The table below lists the electron affinity, ionisation energy and minimum direct gap of 10 films with (0001) faces, all calculated with HSE06@PBE in GPAW. Keep in mind that the geometries come from an r2SCAN relaxation carried out beforehand.

```
crystal        crystal structure                              film  electron affinity (eV)  ionisation energy (eV)  minimum direct gap (eV)
Si2Ge2F(0001)                  –  13 Å, H-capped, F at the surface                    6.35                     7.5                     1.27
C(0001)                 P6_3/mmc                   6.2 Å, H-capped                    0.73                     4.1                     3.36
MgSiO3(0001)                 R-3                            13.7 Å                    0.88                     6.3                     5.54
Ga2O3(0001)                 R-3c                             6.7 Å                    3.47                     8.2                     4.82
ZnSnO3(0001)                 R-3                            18.7 Å                    4.66                     8.2                     3.54
GeO2(0001)                P3_221                             7.6 Å                    4.95                     9.6                     4.68
In2O3(0001)                 R-3c                            12.1 Å                    4.67                     7.3                     2.68
LaOF(0001)                  R-3m                            13.4 Å                    0.80                     6.7                     6.33
SiSn(0001)                 P-6m2                  13.9 Å, H-capped                    3.79                     4.6                     0.82
Si3N4(0001)               P6_3/m                             7.3 Å                    3.27                     6.6                     3.36
```

The ionisation energy ranges from 4.1 eV for C(0001) to 9.6 eV for GeO2(0001). Crystals with a larger electron affinity mostly have a higher ionisation energy as well, although this is a tendency rather than a strict rule. Compare SiSn(0001) with LaOF(0001). Although SiSn(0001) has the larger electron affinity of the two (3.79 eV against 0.80 eV), its ionisation energy of 4.6 eV is lower than the 6.7 eV of LaOF(0001). Among the crystals that contain oxygen, 6 in number, the ionisation energy averages 7.7 eV. The other crystals average 5.7 eV.